Calculations with PBE in VASP 6.6.1 give the surface energy, band gap and ionisation energy of the 11 films that contain caesium collected in the table.

```
crystal	crystal structure	film	surface energy (J/m²)	band gap (eV)	ionisation energy (eV)
CsAlBr4(001)	Pnma	10.3 Å	0.03	4.30	6.963
CsSbF6(11-20)	R-3	12.2 Å	0.07	4.97	9.419
CsAuBr3(100)	I4/mmm	4.0 Å	0.09	0.41	5.556
CsNaCl2(11-20)	R-3m	4.4 Å	0.10	4.50	5.899
Cs2GaAgCl6(11-20)	P-3m1	7.4 Å	0.10	2.55	5.620
CsRbPtCl6(110)	F-43m	3.7 Å	0.11	2.29	6.614
Cs6InAs3(010)	P2_1/m	6.5 Å	0.12	0.26	1.865
Cs2PdC2(11-20)	P-3m1	5.7 Å	0.14	0.83	1.540
Cs2Se3(100)	Cmc2_1	12.2 Å	0.15	0.91	4.408
Cs2O(11-20)	R-3m	10.6 Å	0.16	0.54	2.109
CsVAs2Te7(100)	C2	5.3 Å	0.16	0.28	4.712
```

There is a tendency for ionisation energy and surface energy to run in opposite directions: a higher ionisation energy generally comes with a lower surface energy. An exception is CsRbPtCl6(110): its ionisation energy is higher than that of CsAuBr3(100) (6.614 eV against 5.556 eV), yet its surface energy is higher (0.11 J/m² against 0.09 J/m²).